For this report I calculated the minimum direct gap and effective hole mass of 8 crystals of four elements, using optB88-vdW in VASP, and the results are gathered in the table below. The crystal structures had already been relaxed with PBE+D3(BJ) before these calculations were done. The mean atomic mass was not calculated but simply worked out from each formula.

| crystal | minimum direct gap (eV) | hole mass (mₑ) | mean atomic mass (u) |
|---|---|---|---|
| W2MoSe3S3 (Cm) | 1.465 | 0.8 | 88.5 |
| Ga3InSe2S2 (P3m1) | 0.755 | 0.3 | 68.3 |
| ZrHfSeS3 (Cm) | 0.623 | 0.6 | 74.1 |
| WMoSe2S2 (P-6m2) | 0.698 | 0.7 | 83.6 |
| WMoSe2S2 (P3m1) | 1.458 | 0.8 | 83.6 |
| WMo2Se3S3 (Cm) | 1.375 | 0.8 | 78.8 |
| W3MoTe2Se6 (Pmm2) | 0.943 | 1.0 | 114.7 |
| WMoTe2Se2 (Pm) | 1.126 | 1.2 | 115.5 |

There is a general tendency for the effective hole mass to be larger where the mean atomic mass is higher. One exception concerns WMoSe2S2 (P-6m2) and WMo2Se3S3. The mean atomic mass is higher for WMoSe2S2 (P-6m2) (83.6 u) than for WMo2Se3S3 (78.8 u), while the effective hole mass of WMoSe2S2 (P-6m2), at 0.7 mₑ, is smaller than that of WMo2Se3S3, at 0.8 mₑ. The effective hole mass ranges from 0.3 mₑ for Ga3InSe2S2 up to 1.2 mₑ for WMoTe2Se2. It should be remembered that these calculations cannot tell us whether every one of these crystals can be made. Some are known only on paper.